**Crystals of space group Cmmm compared by product of resistivity and mean free path, Drude plasma energy and Poisson's ratio**

This table holds product of resistivity and mean free path, Drude plasma energy and Poisson's ratio for 14 crystals of space group Cmmm. The values come from PBEsol calculations run in the unnamed plane-wave code.

```
crystal	resistivity × mean free path (×10⁻¹⁶ Ω m²)	Drude plasma energy (eV)	Poisson's ratio
TaWSi2Ge2	17.44	4.380	0.1768
VWSi4	16.91	3.772	0.1810
NbWSi4	17.25	4.216	0.1822
HfTi2N	17.88	3.562	0.2421
In3Ni2Cu	11.71	5.504	0.3130
In3Ni2Ag	11.63	5.447	0.3175
V5Sn	12.65	3.183	0.3201
In3Ni2Au	12.13	5.135	0.3231
V5Ir	8.52	5.322	0.3307
V5Al	9.64	3.878	0.3387
Cu3Rh	7.21	5.920	0.3409
Ta2CuRu	7.94	5.958	0.3567
V5Si	12.08	3.379	0.3604
TaNb	4.16	8.831	0.3718
```

- Crystals with a larger product of resistivity and mean free path mostly have a lower Poisson's ratio.
- An exception appears with V5Si (product of resistivity and mean free path 12.08 ×10⁻¹⁶ Ω m², Poisson's ratio 0.3604) and V5Ir (product of resistivity and mean free path 8.52 ×10⁻¹⁶ Ω m², Poisson's ratio 0.3307): the crystal with the larger product of resistivity and mean free path, V5Si, has the higher Poisson's ratio.
- The Poisson's ratio ranges from 0.1768 for TaWSi2Ge2 up to 0.3718 for TaNb.